The table below holds the longitudinal speed of sound and elastic constant C13 of 15 crystals that contain oxygen. All values were calculated with SevenNet-0 in SevenNet.

| crystal | structure | longitudinal speed of sound (km/s) | C13 (GPa) |
|---|---|---|---|
| Sc2TeO2 | I4/mmm | 4.8 | 34 |
| GeO2 | P4_2/mnm | 7.7 | 149 |
| TiO2 | P4_2/mnm | 8.9 | 156 |
| BSbO4 | I4_1/amd | 7.8 | 145 |
| Ti4TeO3 | P-6m2 | 5.7 | 135 |
| Hf2TiC2O | I4/mmm | 6.1 | 109 |
| CaAlAsO | P6_3mc | 5.3 | 33 |
| BaZrAl2O6 | P4/mmm | 7.5 | 129 |
| Hf2CO | P-3m1 | 4.6 | 117 |
| Rb2Sn2O5 | P4/mmm | 4.9 | 31 |
| Mg4OF6 | P4_2/nmc | 6.3 | 38 |
| ScInO3 | R3c | 6.6 | 109 |
| Y2ScAlO6 | P-6m2 | 7.5 | 122 |
| Hf2SiGeO8 | I-4m2 | 6.8 | 134 |
| Ca2NbSnO6 | P4/mmm | 6.9 | 73 |

Of the crystals listed, TiO2 has the highest elastic constant C13, at 156 GPa, and Rb2Sn2O5 the lowest elastic constant C13, at 31 GPa. Crystals with a higher elastic constant C13 tend to have a higher longitudinal speed of sound as well. The tendency does not hold for Ti4TeO3 and Ca2NbSnO6: the elastic constant C13 of Ti4TeO3 is higher (135 GPa against 73 GPa), but its longitudinal speed of sound, 5.7 km/s, is lower than that of Ca2NbSnO6, 6.9 km/s.